The table below lists the band gap, formation energy and lattice parameter c of 10 crystals of space group R32 that contain bismuth, all calculated with r2SCAN in the unnamed plane-wave code.

```
crystal    band gap (eV)  formation energy (eV/atom)  c (Å)
LaAl2BiO6           3.22                       -2.93  13.04
YAl2BiO6            3.17                       -2.92  12.81
ScAl2BiO6           2.96                       -2.82  12.76
ScBiO3              2.49                       -2.45  14.82
AlBiO3              1.50                       -2.01  14.02
CrBiO3              1.04                       -1.64  14.06
NaLiBi2O6           0.84                       -1.24  14.08
InAu6Bi5            0.00                       -0.05  16.75
In5Au6Bi            0.00                       -0.24  16.73
TiAl2BiO6           0.00                       -2.55  12.84
```

The band gap grows steadily along ScAl2BiO6 2.96 eV, YAl2BiO6 3.17 eV, LaAl2BiO6 3.22 eV, as one element is replaced by the next heavier member of its group. On the whole, crystals with a larger band gap tend to have a lower formation energy, although the trend is not without exceptions. A counterexample is CrBiO3, whose band gap (1.04 eV) is larger than that of TiAl2BiO6 (0.00 eV) but whose formation energy (-1.64 eV/atom) is higher than the value for TiAl2BiO6 (-2.55 eV/atom).